This table covers minimum direct gaps for 6 crystals of three elements. The numbers come from calculations. They were run in PySCF with PBE+D3. Before these calculations, the structures were relaxed. The method for that step was LDA. The mean atomic mass is known from the formula alone. The calculations do not produce it.

| crystal | structure | minimum direct gap (eV) | mean atomic mass (u) |
|---|---|---|---|
| AlGa2As3 | P3m1 | 0.9 | 65.2 |
| K2SeO | P6_3mc | 1.0 | 43.3 |
| Al5InN6 | P-3m1 | 3.5 | 27.8 |
| AlGa2N3 | P3m1 | 2.5 | 34.7 |
| AlGa2P3 | P3m1 | 2.1 | 43.2 |
| Al2SbAs | P-4m2 | 1.0 | 62.7 |

Among these crystals, Al5InN6 has the largest minimum direct gap. AlGa2As3 has the smallest one. There is an inverse trend here. Where the mean atomic mass is higher, the minimum direct gap is mostly smaller.